**Calculated maximum atomic spin moment and mean nearest-neighbour distance of crystals that contain oxygen**

We calculated the maximum atomic spin moment and mean nearest-neighbour distance of 8 crystals that contain oxygen with vdW-DF-cx, using SIESTA 5.4.2. The results are collected in the table.

```
crystal,max. spin moment of an atom (μB),mean nearest-neighbour distance (Å)
La2NiO4 (I4/mmm),1.15,2.12
Sr2TaFeO6 (P4/mmm),3.15,2.10
TiIn3O6 (R3),0.00,2.06
AlFeBi2O6 (C2/m),2.08,2.00
MgCoO2 (P3m1),2.52,1.97
TiGa3O6 (R3),0.72,1.96
CrFe2O4 (Imma),3.54,1.93
CrO2 (P4_2/mnm),2.02,1.89
```

No crystal in the table exceeds the maximum atomic spin moment of CrFe2O4, which is 3.54 μB, and none falls below that of TiIn3O6, which is 0.00 μB. Sorting the crystals by maximum atomic spin moment does not bring the mean nearest-neighbour distance into any recognisable order. The mean maximum atomic spin moment is 2.92 μB for the 3 crystals that contain iron and 1.28 μB for all others.